For 17 crystals that contain sodium we calculated the mean nearest-neighbour distance and density with SevenNet-l3i5 in SevenNet 0.13.0, and the table collects the results. The mean atomic mass is not a calculated result. It follows directly from the formula.

| crystal | structure | mean nearest-neighbour distance (Å) | mean atomic mass (u) | density (g/cm³) |
|---|---|---|---|---|
| NaNdMgHg | F-43m | 3.279 | 98.03 | 6.0 |
| NaSb | NiAs type | 2.973 | 72.38 | 4.1 |
| NaLaHf2O6 | I-42m | 2.177 | 61.49 | 7.6 |
| KNaLi2Te2 | Pmma | 3.012 | 55.19 | 3.3 |
| NaInS2 | R-3m | 2.730 | 50.48 | 3.9 |
| Rb2NaCrF6 | Fm-3m | 2.212 | 35.99 | 3.8 |
| NaCrS2 | R-3m | 2.542 | 34.78 | 3.2 |
| NaYMn2O6 | P-6m2 | 2.052 | 31.78 | 4.6 |
| Na4Mg2SeS3 | Fmm2 | 2.666 | 31.57 | 2.0 |
| Na2GaCoO4 | C2/m | 2.080 | 29.83 | 4.8 |
| NaTi2O3 | P-3m1 | 2.143 | 27.79 | 4.4 |
| NaFeO2 | R-3m | 2.158 | 27.71 | 4.2 |
| NaCrO2 | R-3m | 2.137 | 26.75 | 4.1 |
| Na2CuF4 | P2_1/c | 2.042 | 26.50 | 3.4 |
| NaCrN2 | I-42d | 1.962 | 25.75 | 3.2 |
| NaZnP2HO7 | P-1 | 1.561 | 21.94 | 3.2 |
| NaLiB2C2 | P-3m1 | 1.910 | 12.60 | 2.4 |

The mean atomic mass and the mean nearest-neighbour distance mostly go up together here. Where the mean atomic mass is higher, the mean nearest-neighbour distance is usually larger too. Not every pair fits. For NaYMn2O6 the mean atomic mass is 31.78 u and for NaFeO2 it is 27.71 u, so NaYMn2O6 is ahead there. Its mean nearest-neighbour distance, however, is smaller: 2.052 Å for NaYMn2O6, 2.158 Å for NaFeO2.